**Maximum zone-centre phonon frequency without LO shift, bulk modulus and minimum optical phonon frequency of crystals that contain boron**

The table lists maximum zone-centre phonon frequency without LO shift, bulk modulus and minimum optical phonon frequency for 8 crystals that contain boron, all calculated with PBE in SIESTA.

```
crystal    structure  max. phonon at Γ, no LO shift (cm⁻¹)  bulk modulus (GPa)  min. optical phonon at Γ (cm⁻¹)
Li3InB         Pm-3m                                 620.8                30.0                           −65.56
In2BSb2As       P3m1                                 571.0                48.9                            30.49
InBAsP          Pmm2                                 594.9                79.9                            70.31
Mg3InB         Pm-3m                                 539.0                52.6                           113.96
BP          wurtzite                                 811.2               159.3                           215.10
B2PN            P3m1                                 980.9               206.2                           271.77
B2PN             R3m                                 996.3               206.8                           294.08
BN          wurtzite                                1119.0               375.3                           470.93
```

On the whole, crystals with a higher maximum zone-centre phonon frequency without LO shift also have a higher bulk modulus, though not without exception. Against the trend, Li3InB has a bulk modulus of 30.0 GPa, lower than the 52.6 GPa of Mg3InB, even though its maximum zone-centre phonon frequency without LO shift of 620.8 cm⁻¹ is higher than the 539.0 cm⁻¹ of Mg3InB. BN has the highest maximum zone-centre phonon frequency without LO shift, at 1119.0 cm⁻¹. Mg3InB has the lowest, at 539.0 cm⁻¹. The 3 crystals that contain nitrogen have a mean maximum zone-centre phonon frequency without LO shift of 1032.1 cm⁻¹, the others one of 627.4 cm⁻¹. Any negative frequency in the table above is an imaginary mode, so the structure is not stable as it stands.